**Ionisation energy and electron affinity: results for films with (001) faces**

For 7 films with (001) faces, ionisation energy and electron affinity were calculated with PBE+D3(BJ) using VASP 6.6.1. The results are listed below. Structural relaxation was done separately, with PBEsol, before these runs.

| crystal | crystal structure | film | ionisation energy (eV) | electron affinity (eV) |
|---|---|---|---|---|
| Ca3AsN(001) | Pnma | 13.3 Å | 2.0 | 1.520 |
| Na3AlP2(001) | Ibam | 6.7 Å | 4.0 | 3.047 |
| Ge(001) | diamond | 8.5 Å, H-capped | 4.8 | 3.588 |
| Ba2PbO4(001) | I4/mmm | 19.9 Å | 4.0 | 2.591 |
| ZnO(001) | rock salt | 8.5 Å | 5.1 | 4.270 |
| SiO2(001) | P4_32_12 | 7.0 Å | 8.1 | 4.566 |
| Na3PS4(001) | I-43m | 10.4 Å | 5.8 | 3.254 |

Ionisation energy generally follows electron affinity: crystals whose electron affinity is larger mostly have a higher ionisation energy. The tendency does not hold for Ge(001) and Na3PS4(001). With electron affinity values of 3.588 eV and 3.254 eV, the ionisation energy of Ge(001) is lower: 4.8 eV against 5.8 eV. Of all entries, SiO2(001) shows the largest electron affinity and Ca3AsN(001) the smallest: 4.566 eV against 1.520 eV. Averaged over the 3 crystals that contain oxygen, electron affinity is 3.809 eV. Over the other crystals it is 2.852 eV.